This table brings together 6 crystals of space group R32 that contain bismuth and their minimum optical phonon frequency, maximum zone-centre phonon frequency without LO shift and lattice parameter a. The numbers come from SevenNet-l3i5 calculations run in SevenNet 0.13.0.

| crystal | min. optical phonon at Γ (cm⁻¹) | max. phonon at Γ, no LO shift (cm⁻¹) | a (Å) |
|---|---|---|---|
| Li5Bi | 110 | 342.4 | 5.29 |
| LaAl2BiO6 | −89 | 712.5 | 5.41 |
| LaTi2BiO6 | −51 | 598.6 | 5.65 |
| ScBiO3 | 97 | 536.2 | 5.77 |
| KLiBi2O6 | −176 | 640.5 | 5.82 |
| SrTiBi2O6 | −261 | 696.8 | 6.08 |

On the whole, crystals with a higher minimum optical phonon frequency have a smaller lattice parameter a, though not every pair follows this. ScBiO3 goes against this: its minimum optical phonon frequency is higher than that of LaAl2BiO6 (97 cm⁻¹ against −89 cm⁻¹), yet its lattice parameter a is larger (5.77 Å against 5.41 Å). Looking down the lattice parameter a column, the largest value belongs to SrTiBi2O6 (6.08 Å) and the smallest to Li5Bi (5.29 Å).

In this table a negative phonon frequency stands for an imaginary one, which means the structure is not stable in this form.